# Values of refractive index and minimum direct gap for a set of crystals that contain oxygen

Here are 7 crystals that contain oxygen with their refractive index and minimum direct gap, calculated with LDA using Quantum ESPRESSO 7.5. Before these calculations, I relaxed the structures with PBE+D3(BJ). Only the mean atomic mass is not a result of the calculations, since it follows from the formula.

```
crystal  structure  mean atomic mass (u)  long-wavelength refractive index  minimum direct gap (eV)
BiBrO       P4/nmm                   102                               2.6                     2.21
CdH2O2       P-3m1                    29                               1.9                     1.85
CaH2O2       P-3m1                    15                               1.7                     4.05
LiHO        P2_1/m                     8                               1.7                     4.55
RbHO        P2_1/m                    34                               1.6                     3.01
NaHO        P2_1/m                    13                               1.6                     3.19
LiHO        P4/nmm                     8                               1.6                     4.14
```

The largest minimum direct gap belongs to LiHO (P2_1/m) (4.55 eV), while CdH2O2 has the smallest (1.85 eV). On the whole, the minimum direct gap falls as the mean atomic mass rises in this table. BiBrO and CdH2O2 go the other way. The mean atomic mass is 102 u for BiBrO and 29 u for CdH2O2, so higher for BiBrO, but the minimum direct gap of BiBrO is larger, 2.21 eV against 1.85 eV.